The table lists volume per atom and density for 13 crystals with the cubic Laves structure, calculated with PBE in VASP. Unlike the other columns, the mean atomic mass needs no calculation: the formula fixes it.

```
crystal  volume per atom (Å³)  density (g/cm³)  mean atomic mass (u)
Cs2Rb                  112.50              1.7                 117.1
K2Sm                    48.55              2.6                  76.2
Tl2Hg                   33.31             10.1                 203.1
Ta2Br                   21.45             11.4                 147.3
BaV2                    21.34              6.2                  79.7
Mo2Br                   18.50              8.1                  90.6
ScAl2                   18.21              3.0                  33.0
TlOs2                   18.01             18.0                 194.9
Ir2F                    16.24             13.8                 134.5
Re2W                    15.88             19.4                 185.4
Ru2Mo                   15.02             11.0                  99.4
IrRu2                   14.76             14.8                 131.5
WSi2                    13.27             10.0                  80.0
```

The density ranges from 1.7 g/cm³ for Cs2Rb to 19.4 g/cm³ for Re2W. Crystals with a higher density mostly have a higher mean atomic mass. The comparison between IrRu2 and Tl2Hg breaks the pattern. The density is 14.8 g/cm³ for IrRu2 and 10.1 g/cm³ for Tl2Hg, but the mean atomic mass of IrRu2, 131.5 u, is lower than the 203.1 u found for Tl2Hg. Tl2Hg is less dense than IrRu2 despite heavier atoms. The cause is the volume per atom, 33.31 Å³ for Tl2Hg and 14.76 Å³ for IrRu2, as density depends only on mass and volume per atom. Tl2Hg (density 10.1 g/cm³, mean atomic mass 203.1 u) and WSi2 (density 10.0 g/cm³, mean atomic mass 80.0 u) match in density but not in mean atomic mass. Measured volumes are usually slightly smaller than those from PBE, so measured densities are slightly higher.